Computed formation energy, density and volume per atom of crystals of space group P-3m1 that contain carbon

The following table gives the formation energy, density and volume per atom for 13 crystals of space group P-3m1 that contain carbon. These values come from LDA calculations carried out in VASP 6.6.1. The mean atomic mass follows from the formula alone and does not depend on the calculations.

| crystal | formation energy (eV/atom) | density (g/cm³) | mean atomic mass (u) | volume per atom (Å³) |
|---|---|---|---|---|
| ZrHf2CN2 | -1.85 | 11.7 | 81.37 | 11.6 |
| Hf2TiCN2 | -1.80 | 11.4 | 74.15 | 10.8 |
| Ti5TaSi2C4 | -0.91 | 6.2 | 43.71 | 11.7 |
| Hf5TaSi2C4 | -0.91 | 11.9 | 98.13 | 13.7 |
| Zr5TaSi2C4 | -0.87 | 7.2 | 61.77 | 14.2 |
| ZrTiC2 | -0.86 | 6.1 | 40.78 | 11.1 |
| Ta2NbC3 | -0.66 | 12.5 | 81.81 | 10.8 |
| TaV5Si2C4 | -0.59 | 7.1 | 44.99 | 10.6 |
| Ta3SiC2 | -0.51 | 13.0 | 99.16 | 12.7 |
| Nb4AlRuC2 | -0.48 | 7.9 | 65.46 | 13.7 |
| HfTaC2 | -0.40 | 13.3 | 95.87 | 12.0 |
| TaAl5Si2C4 | -0.02 | 4.9 | 35.01 | 11.9 |
| TaCrWC | 0.07 | 14.1 | 107.20 | 12.6 |

Where the mean atomic mass is higher, the density is usually higher too. Compared with Ta2NbC3, Hf5TaSi2C4 has a higher mean atomic mass (98.13 u against 81.81 u) but a lower density (11.9 g/cm³ against 12.5 g/cm³), contrary to the trend. More room per atom makes Hf5TaSi2C4 the less dense of the two. With 13.7 Å³ per atom against 10.8 Å³ for Ta2NbC3, it is less dense despite its heavier atoms.